Crystals that contain oxygen: band gaps

We begin with a table of 12 crystals that contain oxygen and their band gaps. The values come from calculations with r2SCAN, carried out in GPAW 26.7.0. The crystal structures were relaxed beforehand with PBE, a different method from the one used for these values. The mean atomic mass follows from the formula alone, so it is not among the calculated results.

```
crystal             mean atomic mass (u)  band gap (eV)
Li4GeS3O (Cmc2_1)                     24            2.2
Ti3NbO8 (P2/m)                        30            0.0
HfTiSiGeO8 (I-4m2)                    38            3.0
Mg2ZrHfO6 (R3)                        41            5.3
Ti2GePbO6 (I4mm)                      47            2.0
LiTaO3 (R-3)                          47            4.9
NaLiSn4O6 (P-3m1)                     50            0.0
SnO2 (P3_221)                         50            2.4
SnO2 (fluorite)                       50            0.4
Zr2HfSnO8 (P-42m)                     51            4.4
LiCuPt2O6 (R32)                       56            0.0
ZrSnPb2O6 (P4/mmm)                    72            2.7
```

No clear connection between the mean atomic mass and the band gap can be seen among the crystals listed. The 3 crystals that contain hafnium have a mean band gap of 4.2 eV, while the others average 1.6 eV.